### Calculated values of distance to the site's neighbours and density of states near the Fermi level for point defects in crystals that contain tantalum

For 11 point defects in crystals that contain tantalum I calculated the distance to the site's neighbours and density of states near the Fermi level with PBEsol, running the calculations in VASP. The results are in the table that follows.

| crystal | crystal structure | defect | mean distance to neighbours (Å) | DOS within 0.4 eV of the Fermi level (states/eV per atom) |
|---|---|---|---|---|
| TaVC2 | I4_1/amd | W-doped, cell of 32 atoms | 2.149 | 0.510 |
| TaNb2CN2 | P-6m2 | V-doped, cell of 24 atoms | 2.192 | 0.404 |
| TaNb2N3 | P-6m2 | W-doped, +1.5% biaxial strain in the (0001) plane, cell of 24 atoms | 2.204 | 0.101 |
| TaNbC2 | R-3m | B-doped, cell of 28 atoms | 2.246 | 0.331 |
| ScTaC2 | Pmmn | 25% B | 2.304 | 0.276 |
| Ta2AsP | Imm2 | 5.56% Nb | 2.562 | 0.192 |
| TiTa3Si8 | C222 | 6.25% As | 2.707 | 0.328 |
| TaNbCo4 | F-43m | Mo-doped, cell of 24 atoms | 2.759 | 1.489 |
| TaNbAl6 | Cmmm | Cu-doped, cell of 32 atoms | 2.766 | 0.250 |
| TaAl3 | I4/mmm | 3.7% Zn | 2.803 | 0.194 |
| TiTaSi2 | P-6m2 | 11.1% Zr | 2.836 | 0.505 |

The highest density of states near the Fermi level in the table belongs to Mo-doped TaNbCo4, at 1.489 states/eV per atom, and the lowest to W-doped TaNb2N3, at 0.101 states/eV per atom. As far as this table goes, the density of states near the Fermi level does not follow the distance to the site's neighbours in any recognisable way.